# Calculated values of net spin moment per atom outside the frozen 4f shells and formation energy for a set of crystals that contain gallium

Each row below is one of 7 crystals that contain gallium, with its net spin moment per atom outside the frozen 4f shells and formation energy as calculated by VASP using PBE.

| crystal | net moment per atom, without frozen 4f (μB) | formation energy (eV/atom) |
|---|---|---|
| Tb6Ga15In2Co5 (C2/m) | 0.028 | -0.45 |
| Tb2Ga5In4Ni3 (Cmcm) | 0.000 | -0.35 |
| SmGa8Fe4 (I4/mmm) | 0.482 | -0.28 |
| Dy3GaCoS7 (P6_3) | 0.083 | -1.76 |
| Dy4Ga12Ni (Im-3m) | 0.000 | -0.56 |
| Sm6V2Ga (Immm) | 0.000 | 0.09 |
| Tb3GaNi5 (Imma) | 0.000 | -0.43 |

Knowing the net spin moment per atom outside the frozen 4f shells of a crystal here tells you little about its formation energy. The formation energy spans from -1.76 eV/atom for Dy3GaCoS7 up to 0.09 eV/atom for Sm6V2Ga.

These calculations cover properties, not whether a crystal can be made, and some of the crystals listed are purely hypothetical.